For 18 crystals that contain hafnium I calculated the minimum direct gap and formation energy with r2SCAN, using GPAW 26.7.0. The results are in the table. These results said nothing about whether each crystal can actually be made. Some of them exist only on paper.

| crystal | minimum direct gap (eV) | formation energy (eV/atom) |
|---|---|---|
| HfTiPt2S8 (C2/m) | 0.89 | −0.9832 |
| Hf2Ti2SeS7 (Cm) | 0.32 | −1.6275 |
| HfTi3O8 (C222) | 2.70 | −3.4012 |
| Sr3HfTi2O9 (Cmmm) | 2.93 | −3.4811 |
| Hf3Si3N8 (R3) | 3.19 | −1.2857 |
| HfTi2Pb3S9 (Cmmm) | 0.58 | −1.0481 |
| SrHf2SnO6 (P4/mmm) | 3.46 | −3.0671 |
| Hf2SiGeO8 (I-4) | 5.37 | −3.0755 |
| MgHfAl2O6 (P4/mmm) | 3.63 | −2.8789 |
| ZrHfGe2O6 (Pmm2) | 2.16 | −2.4117 |
| Zr3HfO8 (C222) | 4.61 | −3.7324 |
| HfTi2Pb3O9 (Cmmm) | 2.48 | −2.5672 |
| ZrHfO4 (Pmn2_1) | 4.28 | −3.7319 |
| HfSnSO2 (P4/mmm) | 0.95 | −2.0356 |
| HfZn4SiO8 (I-4) | 3.12 | −2.2536 |
| Hf2N2O (C2/m) | 2.68 | −2.3975 |
| HfTiPb2O6 (P4/mmm) | 1.99 | −2.5921 |
| HfMoN2O2 (C2/m) | 1.22 | −1.7370 |

Crystals with a higher formation energy mostly had a smaller minimum direct gap. Hf3Si3N8 and HfTiPb2O6 did not fit this. The formation energy of Hf3Si3N8 was higher (−1.2857 eV/atom against −2.5921 eV/atom), but its minimum direct gap was larger, 3.19 eV against 1.99 eV. For the 14 crystals that contain oxygen, the formation energy averaged −2.8116 eV/atom, compared with −1.2361 eV/atom for the remaining ones. Of all the crystals in the table, HfTiPt2S8 came out with the highest formation energy, −0.9832 eV/atom, while Zr3HfO8 came out with the lowest formation energy, −3.7324 eV/atom.